The table below lists the electron affinity, band gap, ionisation energy and energy above the bulk of 14 sheets that contain tin, all calculated with r2SCAN+D3(BJ) in the unnamed plane-wave code.

```
crystal	form	electron affinity (eV)	band gap (eV)	ionisation energy (eV)	energy above the bulk (J/m²)
SnF4	2 layers	6.6	4.713	11.30	0.47
ZnSn2O3	2 layers	3.2	1.872	5.06	0.37
Sn2O3	2 layers	3.4	2.007	5.44	0.35
FeSn2C6N6	single layer	1.5	4.196	5.72	0.34
Pt2Sn3S10	2 layers	4.8	1.734	6.57	0.33
Hf3SnSe2S6	2 layers	6.3	0.258	6.56	0.32
HfSn3S8	3 layers	5.8	1.167	6.98	0.32
ZrSnS4	3 layers	6.4	0.511	6.89	0.32
MgSn2O3	single layer	2.6	2.501	5.08	0.31
TiSn3SeS7	single layer	6.0	0.817	6.77	0.30
ZrHfSn2S8	single layer	5.3	1.670	6.93	0.30
BaSnF4	2 layers	2.1	3.807	5.93	0.29
Zr2TiSnN4Cl4	2 layers	5.1	1.752	6.83	0.25
Ga2SnI6	4 layers	3.6	2.258	5.83	0.18
```

The electron affinity spans from 1.5 eV for FeSn2C6N6 up to 6.6 eV for SnF4. As a rule, though not a strict one, the crystals with a higher ionisation energy are also those with a larger electron affinity. The tendency does not always hold. For FeSn2C6N6 the ionisation energy is 5.72 eV, for ZnSn2O3 it is 5.06 eV. The electron affinity of FeSn2C6N6 is 1.5 eV, which is smaller than the 3.2 eV of ZnSn2O3. Another case runs against the tendency. ZrHfSn2S8 has a higher ionisation energy than Hf3SnSe2S6, 6.93 eV compared with 6.56 eV, but its electron affinity of 5.3 eV is smaller than the 6.3 eV found for Hf3SnSe2S6. The 6 crystals that contain sulfur have a mean electron affinity of 5.8 eV, the others one of 3.5 eV.